## Calculated density of states near the Fermi level, net spin moment per atom and mean nearest-neighbour distance of crystals of two elements

For 9 crystals of two elements, the density of states near the Fermi level, net spin moment per atom and mean nearest-neighbour distance were calculated with PBE, using GPAW, and are given below. No calculation was needed for the mean atomic mass, which followed from the formula.

```
crystal               DOS within 0.2 eV of the Fermi level (states/eV per atom)  mean atomic mass (u)  net moment per atom (μB)  mean nearest-neighbour distance (Å)
Fe2Ni (antifluorite)                                                      1.123                 56.79                       2.1                               2.3804
FeSi (P6_3/mmc)                                                           1.023                 41.97                       0.8                               2.2826
Ni3Cu (Pmmm)                                                              1.405                 59.91                       0.4                               2.4803
Mn3Pt (Cu3Au type)                                                        1.172                 89.97                       0.5                               2.5781
Mn2P (P-62m)                                                              0.876                 46.95                       1.2                               2.3268
FeCo2 (P-3m1)                                                             0.974                 57.90                       1.9                               2.4865
CoGe2 (CdI2 type)                                                         0.701                 68.06                       0.1                               2.4231
Mn4H5 (P-42m)                                                             0.467                 24.98                       1.3                               1.7731
Ni3Pt (P-6m2)                                                             2.045                 92.79                       0.6                               2.5088
```

The highest density of states near the Fermi level in the table, 2.045 states/eV per atom, was found for Ni3Pt. The lowest, 0.467 states/eV per atom, was found for Mn4H5. Where the mean nearest-neighbour distance was larger, the density of states near the Fermi level was usually higher too. CoGe2 and FeSi went against this. With a mean nearest-neighbour distance of 2.4231 Å, CoGe2 exceeded FeSi, at 2.2826 Å, yet the density of states near the Fermi level of CoGe2 was 0.701 states/eV per atom and thus lower than the 1.023 states/eV per atom of FeSi. Although Ni3Cu and Ni3Pt were almost equal in mean nearest-neighbour distance (2.4803 Å and 2.5088 Å), their density of states near the Fermi level was not: 1.405 states/eV per atom for Ni3Cu and 2.045 states/eV per atom for Ni3Pt.